For 7 crystals that contain gallium, the density of states near the Fermi level and Fermi velocity below were computed with LDA using FLEUR MaX-R8.1. The crystal structures were relaxed beforehand with PBEsol. Mean atomic mass comes from the formula, not from the calculations.

| crystal | mean atomic mass (u) | DOS within 0.2 eV of the Fermi level (states/eV per atom) | mean Fermi velocity (×10⁵ m/s) |
|---|---|---|---|
| GaTe (rock salt) | 98.7 | 0.400 | 11.4 |
| MnGa2Si (Heusler) | 55.6 | 0.974 | 3.3 |
| GaSbAsP (Pmm2) | 74.3 | 0.467 | 5.5 |
| GaAuAsP (Pmm2) | 93.1 | 0.353 | 6.9 |
| YGaPb (half-Heusler) | 121.9 | 0.737 | 5.3 |
| LaGaHg (P-6m2) | 136.4 | 0.776 | 4.1 |
| ZnAlGa (P4mm) | 54.0 | 0.341 | 12.3 |

Where the density of states near the Fermi level is higher, the Fermi velocity tends to be lower. The trend fails for GaTe against GaAuAsP. With the higher density of states near the Fermi level (0.400 states/eV per atom against 0.353 states/eV per atom), GaTe has the higher Fermi velocity (11.4 ×10⁵ m/s against 6.9 ×10⁵ m/s). At the extremes of Fermi velocity stand ZnAlGa with 12.3 ×10⁵ m/s and MnGa2Si with 3.3 ×10⁵ m/s.